This table holds 19 germanium vacancies. Its columns give the outward shift of the neighbours and maximum shift of a host atom. All values came from Tersoff calculations in LAMMPS.

| crystal | crystal structure | defect | mean outward shift of neighbours (Å) | max. shift of a host atom (Å) |
|---|---|---|---|---|
| Ge | P6_3/mmc | Ge vacancy (site 1 of 2), −3% biaxial strain in the (0001) plane, cell of 31 atoms | 0.073 | 0.11 |
| Si7Ge9 | Pm | Ge vacancy (site 5 of 9), cell of 31 atoms | 0.086 | 0.11 |
| SiGe11 | Cm | Ge vacancy (site 7 of 11), cell of 23 atoms | 0.093 | 0.12 |
| SiGe7 | P-43m | Ge vacancy (next to 4 Ge), cell of 63 atoms | 0.117 | 0.12 |
| Si3Ge5 | P3m1 | Ge vacancy (site 2 of 5), cell of 31 atoms | 0.128 | 0.14 |
| SiGe6 | C2/m | Ge vacancy (site 5 of 6), cell of 41 atoms | 0.108 | 0.14 |
| SiGe | P3m1 | Ge vacancy (site 4 of 4), cell of 31 atoms | 0.140 | 0.17 |
| SiGe5 | P6_3mc | Ge vacancy (site 2 of 5), cell of 35 atoms | 0.126 | 0.17 |
| Si5Ge3 | Pm | Ge vacancy (site 1 of 3), cell of 31 atoms | 0.143 | 0.17 |
| Si2Ge | Cm | Ge vacancy (next to 2 Ge and 2 Si), cell of 23 atoms | 0.116 | 0.18 |
| SiGe4 | I-4m2 | Ge vacancy (site 2 of 5), cell of 49 atoms | 0.151 | 0.20 |
| Si11Ge5 | Pm | Ge vacancy (site 2 of 5), cell of 31 atoms | 0.117 | 0.21 |
| Si5Ge | C2/m | Ge vacancy, cell of 35 atoms | 0.188 | 0.23 |
| SiGe2 | P3m1 | Ge vacancy (site 7 of 8), cell of 47 atoms | 0.109 | 0.24 |
| Si3Ge | Pmn2_1 | Ge vacancy, +1.5% biaxial strain in the (001) plane, cell of 31 atoms | 0.222 | 0.26 |
| Si7Ge3 | Imm2 | Ge vacancy (site 1 of 2), cell of 29 atoms | -0.157 | 0.59 |
| Si11Ge3 | R3m | Ge vacancy (next to 3 Ge and 1 Si), cell of 41 atoms | -0.601 | 2.38 |
| Si3Ge13 | Cm | Ge vacancy (site 12 of 13), cell of 31 atoms | -0.635 | 2.53 |
| Si3Ge4 | R3m | Ge vacancy (site 1 of 8), cell of 41 atoms | -0.665 | 2.64 |

Of all the crystals, the Ge vacancy in Si3Ge reached the largest outward shift of the neighbours: 0.222 Å. The Ge vacancy in Si3Ge4 had the smallest outward shift of the neighbours: -0.665 Å. In these crystals, the maximum shift of a host atom did not follow the outward shift of the neighbours in any clear way.